# Table of band gap and effective electron mass for crystals of 5 elements

This table holds calculated band gap and effective electron mass for 10 crystals of 5 elements. The calculations used PBE and were run in Quantum ESPRESSO 7.5. The crystal structures used here had been relaxed beforehand with PBEsol. I did not calculate the mean atomic mass. It comes directly from the chemical formula. Band gaps calculated with PBE are usually smaller than measured ones.

\begin{tabular}{lrrrr}
\hline
crystal & structure & mean atomic mass (u) & band gap (eV) & electron mass (mₑ) \\
\hline
ZrHfSiGeO8 & I-4 & 42 & 4.38 & 1.6 \\
Cs2H2SeSO8 & Pc & 36 & 4.02 & 0.9 \\
LaYTaNbO8 & P2 & 52 & 3.57 & 2.3 \\
RbKAlAgF6 & F-43m & 37 & 3.13 & 0.5 \\
LaTiAlGeO6 & F-43m & 38 & 2.62 & 0.4 \\
Sc2AlGa3PN5 & P3 & 36 & 2.38 & 0.5 \\
LaTiAlSnO6 & F-43m & 43 & 2.01 & 1.4 \\
CsKInAgCl6 & F-43m & 61 & 0.89 & 0.3 \\
Zn6Cd2TeSeS6 & Pm & 64 & 0.65 & 0.1 \\
Ga2Tl2TeSeS2 & Pma2 & 102 & 0.35 & 0.3 \\
\hline
\end{tabular}

Of the crystals in the table, ZrHfSiGeO8 has the largest band gap, at 4.38 eV, and Ga2Tl2TeSeS2 has the smallest band gap, at 0.35 eV. Where the effective electron mass is larger, the band gap is mostly larger too.

Against this trend, LaTiAlSnO6 has a band gap of 2.01 eV, which is smaller than the 3.13 eV of RbKAlAgF6, although its effective electron mass of 1.4 mₑ is larger than the 0.5 mₑ of RbKAlAgF6. Averaged over the 5 crystals that contain oxygen, the band gap is 3.32 eV. For the rest it is 1.48 eV.